**Refractive index and effective electron mass of crystals of space group P-43m**

We calculated refractive index and effective electron mass for 11 crystals of space group P-43m with r2SCAN, using the unnamed code, and put the results in the table below.

```
crystal     long-wavelength refractive index  electron mass (mₑ)
Li4Zn4As3P                              3.13                0.30
Li4Zn4AsP3                              3.01                0.30
Si3SnC4                                 2.71                0.50
ZnBe3Se4                                2.40                0.40
Be4Se3O                                 2.34                0.39
Zn3BeS4                                 2.31                0.25
Cd4H5F3                                 2.30                0.34
Mg3ZnSe4                                2.17                0.20
Ag4Br3Cl                                1.97                0.26
Be4SO3                                  1.91                0.46
Ag4BrCl3                                1.91                0.30
```

The largest effective electron mass in the table belongs to Si3SnC4, at 0.50 mₑ, and the smallest to Mg3ZnSe4, at 0.20 mₑ. If you try to line up effective electron mass against refractive index here, no pattern really shows up. Take the 5 crystals that contain zinc: mean effective electron mass 0.29 mₑ. The others: mean effective electron mass 0.38 mₑ.